**Computed minimum direct gaps, crystals that contain tantalum**

For 12 crystals that contain tantalum, the minimum direct gaps below were calculated with vdW-DF-cx in SIESTA 5.4.2. Before these calculations, the crystal structures were relaxed with PBE. The mean atomic mass is not a calculated result. It follows from the formula.

```
crystal    structure  minimum direct gap (eV)  mean atomic mass (u)
Sr4TaAlO8       C2/m                     3.14                    49
TaAlN2O           Cc                     3.02                    50
TaNbO5            Pm                     2.29                    51
Y3TaO7          Cmmm                     3.37                    51
LaYTa2O8          P2                     4.10                    60
Ta2O5           Cmmm                     2.68                    63
La3TaO7         Cmmm                     3.66                    65
LuTaO4          P2/c                     4.24                    70
LuTaO4         P-4m2                     2.57                    70
LuTaO4          C2/c                     4.02                    70
TaIrO4        P2_1/c                     0.77                    73
Lu3TaO7         Cmmm                     3.02                    74
```

No clear link between minimum direct gap and mean atomic mass appears in these data. The minimum direct gap ranges from 0.77 eV for TaIrO4 to 4.24 eV for LuTaO4 (P2/c).